Values for Drude plasma energy, density of states near the Fermi level and mean nearest-neighbour distance of 7 crystals of space group Imma come from r2SCAN calculations run in the unnamed plane-wave code.

```
crystal  Drude plasma energy (eV)  DOS within 0.2 eV of the Fermi level (states/eV per atom)  mean nearest-neighbour distance (Å)
AlCuW                         3.3                                                       0.29                                2.533
VMoN                          3.4                                                       0.46                                2.024
AlCuMo                        3.3                                                       0.41                                2.534
TiAlCu                        3.8                                                       0.48                                2.607
WMoN                          5.0                                                       0.49                                2.116
TaAlCu                        3.7                                                       0.48                                2.601
TiMoN                         3.9                                                       0.58                                2.044
```

TiAlCu has the largest mean nearest-neighbour distance (2.607 Å), VMoN the smallest (2.024 Å). There is no clear relation between the mean nearest-neighbour distance and the density of states near the Fermi level in this table. AlCuW and AlCuMo have nearly the same mean nearest-neighbour distance (2.533 Å, 2.534 Å) but clearly different density of states near the Fermi level: 0.29 states/eV per atom vs 0.41 states/eV per atom.